## Volume per atom and density of crystals of space group P6/mmm that contain chlorine

Here we look at 10 crystals of space group P6/mmm that contain chlorine. Their volume per atom and density were calculated with PBE, using VASP, and are given in the table. Only the mean atomic mass is not a calculated result here. It follows from the formula alone.

```
crystal	volume per atom (Å³)	density (g/cm³)	mean atomic mass (u)
Tl3ICl2	39.04	5.7	135.2
Ba2BCl	37.17	3.6	80.2
SnCl	28.00	4.6	77.1
CaPtCl4	21.87	4.8	62.8
LaAl2Cl	27.05	3.5	57.1
Be2SbCl	22.97	3.2	43.8
Si3Cl2	29.07	1.8	31.0
Al5Cl2	20.31	2.4	29.4
Al4Cl	22.58	2.1	28.7
KH2Cl3	18.11	2.3	24.6
```

Looking at the volume per atom, the two ends are Tl3ICl2 (39.04 Å³) and KH2Cl3 (18.11 Å³). Crystals with a higher mean atomic mass mostly also have a larger volume per atom. One case that goes against this is CaPtCl4 compared with Si3Cl2. With a mean atomic mass of 62.8 u against 31.0 u, CaPtCl4 has the higher mean atomic mass, but its volume per atom of 21.87 Å³ is smaller than the 29.07 Å³ of Si3Cl2.